### Computed work function and density of states near the Fermi level for a set of films that contain silicon

Values of work function and density of states near the Fermi level are given for 7 films that contain silicon. They were obtained from AM05 calculations run in SIESTA. The geometries were taken from a prior relaxation with PBEsol.

| crystal | crystal structure | film | work function (eV) | DOS within 0.2 eV of the Fermi level (states/eV per atom) |
|---|---|---|---|---|
| TiSi2(001) | Fddd | 6.4 Å | 3.57 | 0.9 |
| Ba2SiGe(010) | Amm2 | 7.5 Å | 1.95 | 0.8 |
| Sr5Si8Ge2(001) | – | 8 Å, Ge at the surface | 3.26 | 0.6 |
| CoNiSi2(001) | P2_1 | 4.4 Å | 4.64 | 0.6 |
| TiTaSi3Ge(100) | C2 | 6.3 Å | 4.16 | 0.6 |
| NiPdSi2(100) | Pmn2_1 | 10.2 Å | 4.55 | 0.4 |
| SnGeSiC(11-20) | P3m1 | 5.6 Å | 4.80 | 0.3 |

The table shows a broad inverse relation between work function and density of states near the Fermi level: a larger work function usually accompanies a lower density of states near the Fermi level. The trend does not hold for TiSi2(001) relative to Ba2SiGe(010): work function 3.57 eV against 1.95 eV, density of states near the Fermi level 0.9 states/eV per atom against 0.8 states/eV per atom. The crystal with the larger work function thus has the higher density of states near the Fermi level. Extremes of work function: maximum 4.80 eV (SnGeSiC(11-20)), minimum 1.95 eV (Ba2SiGe(010)).